For 16 point defects in crystals that contain iron, we calculated density of states near the Fermi level, defect formation energy and maximum atomic spin moment with PBEsol as implemented in GPAW 26.7.0, and the results are collected below.

\begin{tabular}{lrrrrr}
\hline
crystal & crystal structure & defect & DOS within 0.4 eV of the Fermi level (states/eV per atom) & defect formation energy (eV) & max. spin moment of an atom (μB) \\
\hline
SrFe2As2 & I4/mmm & As-on-Fe antisite, cell of 25 atoms & 0.81 & 2.4 & 0.85 \\
LiFeAs & P4/nmm & Fe vacancy, cell of 23 atoms & 0.62 & 0.9 & 1.25 \\
KFe2As2 & I4/mmm & Fe vacancy, cell of 24 atoms & 0.71 & 1.0 & 1.38 \\
YAl8Fe4 & I4/mmm & Al vacancy (14-fold site), cell of 25 atoms & 0.65 & 2.6 & 1.52 \\
ZrFe2 & cubic Laves & Fe vacancy, cell of 23 atoms & 1.02 & 2.3 & 1.65 \\
Mn2FeSi & Heusler & Si vacancy, cell of 31 atoms & 1.02 & 4.0 & 1.94 \\
AlFe3 & Fm-3m & Fe-on-Al antisite, cell of 32 atoms & 1.03 & 0.1 & 2.33 \\
FeCo2WSb2 & Pmma & Sb vacancy (next to 5 Co, 4 Fe and 2 W), cell of 23 atoms & 0.98 & 0.0 & 2.40 \\
FeCo & P4/mmm & Fe-on-Co antisite, −3.6\% biaxial strain in the (001) plane, cell of 32 atoms & 0.80 & 0.0 & 2.66 \\
Fe3Pt & Cu3Au type & Fe vacancy (site 1 of 2), cell of 31 atoms & 1.14 & 1.6 & 2.67 \\
Al3FeCo2Ni2 & I4mm & Co-on-Al antisite (site 1 of 3), cell of 32 atoms & 0.69 & 1.5 & 2.71 \\
GaFe2Co3 & P4/mmm & Ga-on-Fe antisite, cell of 24 atoms & 0.56 & -0.6 & 2.74 \\
FePt & P4/mmm & H interstitial, cell of 33 atoms & 1.04 & 0.3 & 2.76 \\
CaTaFe4 & F-43m & Fe-on-Ta antisite, cell of 24 atoms & 0.85 & 1.0 & 2.78 \\
Ba2NbFeO6 & P4/mmm & O vacancy (next to 1 Fe and 1 Nb), cell of 29 atoms & 0.24 & 4.0 & 3.43 \\
MnFeNi3Pd3 & P-4m2 & Mn vacancy, cell of 31 atoms & 0.82 & 1.7 & 3.59 \\
\hline
\end{tabular}

Taking the 4 crystals that contain cobalt on their own gives a mean defect formation energy of 0.2 eV, against 1.8 eV for the others. In this table, the defect formation energy and the maximum atomic spin moment show no clear relation to each other.

A note on conventions: the defects are neutral, and atoms are exchanged with the pure elements.